The table covers 7 crystals of space group P-3m1 that contain nitrogen. Their formation energy, static permittivity, elastic constant C13 and lattice parameter a were not measured but calculated, using PBE as implemented in VASP 6.6.1.

| crystal | formation energy (eV/atom) | static relative permittivity | C13 (GPa) | a (Å) |
|---|---|---|---|---|
| SrMg2N2 | −0.7103 | 19 | 48.6 | 3.64 |
| Li2SnN2 | −0.2666 | 18 | 47.5 | 3.29 |
| Sc2InN3 | −1.1576 | 50 | 89.5 | 3.25 |
| Sc2GaN3 | −1.2496 | 52 | 89.4 | 3.16 |
| ScAlInN3 | −0.8439 | 37 | 85.9 | 3.14 |
| YAl2N3 | −1.1526 | 39 | 80.0 | 3.11 |
| Sc2AlN3 | −1.6165 | 40 | 87.2 | 3.11 |

The highest elastic constant C13 in the table belonged to Sc2InN3 (89.5 GPa), the lowest to Li2SnN2 (47.5 GPa). A higher elastic constant C13 tended to go with a higher static permittivity in this table. An example that did not follow was Sc2InN3 against Sc2GaN3. The elastic constant C13 was 89.5 GPa for Sc2InN3 and 89.4 GPa for Sc2GaN3, yet the static permittivity of Sc2InN3 (50) was lower than that of Sc2GaN3 (52). Along Sc2AlN3 87.2 GPa, Sc2GaN3 89.4 GPa, Sc2InN3 89.5 GPa, one element moved down its group while the others stayed the same, and each step raised the elastic constant C13.